The table below lists the density and minimum optical phonon frequency of 10 crystals that contain arsenic, all calculated with PBEsol in VASP.

| crystal | structure | density (g/cm³) | min. optical phonon at Γ (cm⁻¹) |
|---|---|---|---|
| AlAsO4 | I-4 | 2.776 | 135.24 |
| Al2BAsP2 | I-4m2 | 3.104 | 91.46 |
| InBAsN | P3m1 | 6.023 | 91.43 |
| NaAsSe2 | R3m | 4.633 | 89.28 |
| LuMgCuAs2 | P3m1 | 7.024 | 81.71 |
| BaPd2As2 | P4/mmm | 7.902 | 80.90 |
| MgTiAs2S6 | R3 | 3.341 | 77.07 |
| AlGaInAs3 | Imm2 | 4.927 | 55.99 |
| RbMg4ScAs4 | P2/m | 3.754 | 37.67 |
| YAlAs2 | P3m1 | 3.973 | 34.09 |

Sorting by density leaves the minimum optical phonon frequency without a clear pattern. If we split the table, the 4 crystals that contain aluminium come to a mean density of 3.695 g/cm³, compared with 5.446 g/cm³ for the others.